## Results of a calculation of minimum direct gap, mean nearest-neighbour distance and formation energy for crystals that contain sulfur

In a series of unnamed-code calculations with r2SCAN+D3(BJ), the minimum direct gap, mean nearest-neighbour distance and formation energy were determined for 19 crystals that contain sulfur, and the table summarizes the outcome.

```
crystal      structure  minimum direct gap (eV)  mean nearest-neighbour distance (Å)  formation energy (eV/atom)
H8C16S3     P2_12_12_1                    3.060                                1.245                      0.0167
CdSO4           Pmn2_1                    4.406                                1.604                     -1.5826
InPSe2S2            C2                    2.460                                2.179                     -0.4605
Ga2SeS              Cm                    1.706                                2.376                     -0.7548
Zn3CdSe2S2         R3m                    1.850                                2.382                     -0.8726
Cd5S4O           I-4m2                    1.213                                2.436                     -0.8884
GaHgSeS          P-6m2                    0.213                                2.450                     -0.3114
GeSeS             C2/m                    0.514                                2.456                     -0.2539
Pt2Sn3S10         C2/m                    1.796                                2.466                     -0.5757
Nb2Sn3S10         C2/m                    0.323                                2.467                     -0.8102
WSnS4            P-6m2                    1.303                                2.494                     -0.5283
ZnCd2Se2S        I-4m2                    1.366                                2.497                     -0.7932
BiTeS2              C2                    0.940                                2.576                     -0.2347
Sn2SeS3           C2/m                    1.423                                2.581                     -0.5540
HfSn2Se2S4        C2/m                    0.927                                2.593                     -0.8913
ZrSeS             C2/m                    0.760                                2.596                     -1.7306
Hf4PtSe8S2        P3m1                    1.216                                2.610                     -1.3938
Sn3Se4S2          C2/m                    1.387                                2.633                     -0.4921
Bi2TeS2           R-3m                    1.489                                2.842                     -0.3539
```

At the upper end of the formation energy values stands H8C16S3 with 0.0167 eV/atom, and at the lower end stands ZrSeS with -1.7306 eV/atom. The values of mean nearest-neighbour distance give no useful indication of the formation energy within this set of crystals. With mean nearest-neighbour distance values of 2.610 Å and 2.633 Å, Hf4PtSe8S2 and Sn3Se4S2 are nearly equal in this respect, while their formation energy values, -1.3938 eV/atom and -0.4921 eV/atom, are clearly apart. The mean formation energy amounts to -1.0342 eV/atom among the 4 crystals that contain cadmium and to -0.6219 eV/atom among the remaining ones.